On the lattice parameter a, maximum zone-centre phonon frequency without LO shift and formation energy of crystals of the Cu3Au type that contain silver

In this section we turn to 10 crystals of the Cu3Au type that contain silver, whose lattice parameter a, maximum zone-centre phonon frequency without LO shift and formation energy were calculated with PBEsol using GPAW and are set out in the table below. Of the quantities in the table, only the mean atomic mass is not a calculated result, being given by the formula of each crystal.

```
crystal  mean atomic mass (u)  a (Å)  max. phonon at Γ, no LO shift (cm⁻¹)  formation energy (eV/atom)
AgPt3                  173.28  3.942                                 205.1                      0.0265
AgMo3                   98.93  3.945                                 238.2                      0.3695
CuAg3                   96.79  3.955                                 191.7                      0.0667
AgW3                   164.85  3.969                                 214.6                      0.4936
ZnAg3                   97.25  3.999                                 179.6                     -0.0401
Ag3Pt                  129.67  4.008                                 188.5                      0.0105
Ti3Ag                   62.87  4.035                                 253.1                      0.0611
Al3Ag                   47.20  4.037                                 286.7                      0.0204
AgAu3                  174.69  4.088                                 160.0                     -0.0513
InAg3                  109.61  4.135                                 159.1                     -0.0666
```

The maximum zone-centre phonon frequency without LO shift broadly follows the formation energy, so that crystals whose formation energy is higher tend to have a maximum zone-centre phonon frequency without LO shift that is higher too. Compare CuAg3 and Al3Ag. Although the formation energy of CuAg3 is higher (0.0667 eV/atom against 0.0204 eV/atom), its maximum zone-centre phonon frequency without LO shift (191.7 cm⁻¹) is lower than the 286.7 cm⁻¹ of Al3Ag. The tendency is broken as well by AgW3 and Ti3Ag. Of the two, AgW3 has the higher formation energy (0.4936 eV/atom against 0.0611 eV/atom), whereas its maximum zone-centre phonon frequency without LO shift is lower: 214.6 cm⁻¹ for AgW3 and 253.1 cm⁻¹ for Ti3Ag. The maximum zone-centre phonon frequencies without LO shift range from 159.1 cm⁻¹ for InAg3 up to 286.7 cm⁻¹ for Al3Ag.